## Results for films with (001) faces: surface energy, density of states near the Fermi level and work function

This table collects calculated surface energy, density of states near the Fermi level and work function for 19 films with (001) faces. The calculations used r2SCAN and were carried out in VASP 6.6.1.

```
crystal       crystal structure    film  surface energy (J/m²)  DOS within 0.2 eV of the Fermi level (states/eV per atom)  work function (eV)
HfN(001)              rock salt  11.2 Å                    1.6                                                      0.277               2.087
Y(001)                      fcc   5.0 Å                    1.0                                                      3.267               2.577
Ti4VN5(001)                Immm   7.4 Å                    3.0                                                      0.672               2.956
Ti2AlO5(001)               Cmcm  14.5 Å                    1.6                                                      0.523               3.198
VC(001)               rock salt   4.1 Å                    1.5                                                      0.483               3.908
LuBi(001)             rock salt  15.3 Å                    0.5                                                      0.082               3.975
Mg4Ni3(001)                C2/m   5.3 Å                    1.3                                                      0.750               4.025
TiGe2(001)                 Fddd  13.1 Å                    1.6                                                      0.640               4.183
YGe3(001)                  Cmcm   7.8 Å                    0.9                                                      0.360               4.199
In(001)                   I-43d   3.9 Å                    0.5                                                      0.934               4.412
V4Pd5(001)               I4/mmm   5.5 Å                    2.0                                                      1.124               4.421
Cu(001)                     fcc  19.6 Å                    1.7                                                      0.304               4.524
TiC(001)              rock salt  12.9 Å                    1.8                                                      0.119               4.555
AlPt(001)                 P2_13   7.3 Å                    1.5                                                      0.320               4.581
Pd(001)                   Fd-3m   6.6 Å                    1.6                                                      1.501               4.887
Co2MoB4(001)               Immm  12.3 Å                    2.5                                                      0.364               5.080
IrW(001)                   Pmma   4.8 Å                    2.6                                                      0.897               5.146
CuPSe(001)                 Pnma  10.7 Å                    1.1                                                      0.478               5.209
Au8Pt(001)               I4/mmm   4.1 Å                    1.2                                                      0.314               5.413
```

At 5.413 eV, the work function of Au8Pt(001) is the largest in the set. The work function of HfN(001), 2.087 eV, is the smallest. Sorting by work function does not produce any recognizable order in the surface energy. Despite a similar work function of 4.412 eV for In(001) and 4.421 eV for V4Pd5(001), the two differ in surface energy: 0.5 J/m² against 2.0 J/m².